Change in volume per atom and maximum gap near the Fermi level of point defects in crystals that contain oxygen

For 12 point defects in crystals that contain oxygen I have computed the change in volume per atom and maximum gap near the Fermi level with r2SCAN, using VASP. The results are collected in the table below.

<table>
<tr><th>crystal</th><th>crystal structure</th><th>defect</th><th>change in volume (%)</th><th>max. gap near the Fermi level (eV)</th></tr>
<tr><td>SnO2</td><td>P4_2/mnm</td><td>Be-doped, cell of 24 atoms</td><td>−1.06</td><td>2.26</td></tr>
<tr><td>Ta2O5</td><td>C2/c</td><td>10% N</td><td>1.65</td><td>1.73</td></tr>
<tr><td>TiO2</td><td>Pbcn</td><td>V-doped, cell of 24 atoms</td><td>−0.37</td><td>1.53</td></tr>
<tr><td>MgO</td><td>rock salt</td><td>12.5% F</td><td>6.46</td><td>4.59</td></tr>
<tr><td>Sc2AlGaO6</td><td>Cm</td><td>25% Mg</td><td>−1.24</td><td>2.86</td></tr>
<tr><td>HfSn3O8</td><td>C222</td><td>12.5% N</td><td>1.73</td><td>1.89</td></tr>
<tr><td>Cu2O</td><td>Pn-3m</td><td>25% N</td><td>−0.89</td><td>0.99</td></tr>
<tr><td>LiNbO3</td><td>R3c</td><td>Cr-doped, cell of 40 atoms</td><td>−1.28</td><td>1.29</td></tr>
<tr><td>LaAlO3</td><td>R-3c</td><td>25% Sr</td><td>−0.09</td><td>4.35</td></tr>
<tr><td>Ta3NbO10</td><td>Cm</td><td>10% N</td><td>1.24</td><td>1.60</td></tr>
<tr><td>CdSb2O6</td><td>P-31m</td><td>As-doped, cell of 27 atoms</td><td>−2.26</td><td>2.36</td></tr>
<tr><td>GeO2</td><td>rutile</td><td>12.5% F</td><td>7.76</td><td>1.26</td></tr>
</table>

The change in volume per atom ranges from −2.26 % for As-doped CdSb2O6 to 7.76 % for GeO2 with 12.5% F. I have looked for a pattern linking change in volume per atom and maximum gap near the Fermi level in these data and found none that is clear.